### Calculated Fermi velocity, lattice parameter a and density of crystals with the rock-salt structure

The Fermi velocity, lattice parameter a and density of 10 crystals with the rock-salt structure are given below. These values come from calculations with WC in SIESTA 5.4.2.

| crystal | mean Fermi velocity (×10⁵ m/s) | a (Å) | density (g/cm³) |
|---|---|---|---|
| NbN | 8.8 | 4.40 | 8.345 |
| ZnSe | 4.4 | 5.32 | 6.352 |
| TaB | 6.4 | 4.57 | 13.357 |
| ZrN | 10.4 | 4.57 | 7.323 |
| TiP | 5.3 | 4.94 | 4.340 |
| TiN | 7.3 | 4.22 | 5.471 |
| LuS | 9.9 | 5.32 | 9.128 |
| HfB | 6.9 | 4.80 | 11.365 |
| TaSi | 6.6 | 5.11 | 10.393 |
| CdSe | 4.2 | 5.62 | 7.148 |

Does the density follow the Fermi velocity? For these crystals, no clear pattern emerges. The highest density in the table belongs to TaB, at 13.357 g/cm³. The lowest belongs to TiP, at 4.340 g/cm³.